# Results for single layers that contain silicon: mean nearest-neighbour distance and in-plane Young's modulus

Listed here are mean nearest-neighbour distance and in-plane Young's modulus for 8 single layers that contain silicon. The values were obtained from calculations with PBE in CP2K.

```
crystal   mean nearest-neighbour distance (Å)  in-plane Young's modulus (N/m)
Si5C3                                    1.86                           126.6
Si                                       2.25                            72.3
CdSiCl6                                  2.30                            16.2
SiSe2                                    2.49                            91.1
Ta2SiS2                                  2.51                           117.0
Ta2SiSe2                                 2.57                           117.6
Ta2SiTe2                                 2.66                           121.1
SiTe2                                    2.73                            18.3
```

Within this set, the mean nearest-neighbour distance and the in-plane Young's modulus vary without a clear connection. The mean in-plane Young's modulus is 118.6 N/m for the 3 crystals that contain tantalum and 64.9 N/m for all others. At the top of the range in in-plane Young's modulus stands Si5C3 with 126.6 N/m. At the bottom stands CdSiCl6 with 16.2 N/m.